**Band gap and density for a set of crystals of four elements**

Please find below the band gap and density of 11 crystals of four elements, which I calculated with PBEsol in GPAW 26.7.0.

| crystal | band gap (eV) | density (g/cm³) |
|---|---|---|
| Al6As3P2N (P3m1) | 0.165 | 3.22 |
| AlIn2SbAs2 (P3m1) | 0.000 | 5.17 |
| TiNi2PdSi8 (Cmmm) | 0.000 | 4.71 |
| Hf2Ni2GeSn (P-4m2) | 0.476 | 10.64 |
| AlIn3SbP3 (R3m) | 0.375 | 4.68 |
| KNaFeF4 (I4mm) | 0.308 | 3.11 |
| Al3InSb2As2 (Pm) | 0.628 | 4.52 |
| ScInCu2S4 (I-4) | 1.153 | 4.19 |
| K2CuPbI6 (Fm-3m) | 0.000 | 4.71 |
| BaNa2BrN (P4/mmm) | 0.000 | 3.75 |
| GaAuTeSe (P4mm) | 0.000 | 9.01 |

There is no evident connection between the density and the band gap among these crystals. Taking separately the 4 crystals that contain indium, I find a mean band gap of 0.539 eV, compared with 0.136 eV for the other crystals.